Here are 12 crystals of space group R-3m. The columns show Fermi velocity and density of states near the Fermi level. These are calculated values. The method is PW91, and the program is SIESTA. A separate method was used for the structures. They were relaxed with PBEsol first. One column is not computed: the mean atomic mass. It is taken from the formula.

| crystal | mean atomic mass (u) | mean Fermi velocity (×10⁵ m/s) | DOS within 0.2 eV of the Fermi level (states/eV per atom) |
|---|---|---|---|
| CuMo | 79.7 | 5.92 | 0.713 |
| NiRu | 79.9 | 3.75 | 1.297 |
| NiMo | 77.3 | 4.20 | 1.218 |
| CoRh | 80.9 | 3.65 | 1.460 |
| IrMo | 144.1 | 6.39 | 0.800 |
| AgMo | 101.9 | 6.11 | 0.740 |
| CoPtO2 | 71.5 | 6.15 | 0.172 |
| Ga2SbP | 73.0 | 9.49 | 0.421 |
| PtTe | 161.3 | 8.16 | 0.465 |
| TaCrC2 | 64.2 | 4.33 | 0.428 |
| FeNi | 57.3 | 3.72 | 0.819 |
| AlMo | 61.5 | 5.87 | 0.644 |

The density of states near the Fermi level and the Fermi velocity tend to move in opposite directions. A higher density of states near the Fermi level usually comes with a lower Fermi velocity. IrMo and TaCrC2 break this trend. IrMo has the higher density of states near the Fermi level of the two, 0.800 states/eV per atom against 0.428 states/eV per atom. Yet its Fermi velocity is higher: 6.39 ×10⁵ m/s against 4.33 ×10⁵ m/s. CoRh has the highest density of states near the Fermi level in the table, at 1.460 states/eV per atom. CoPtO2 has the lowest, at 0.172 states/eV per atom.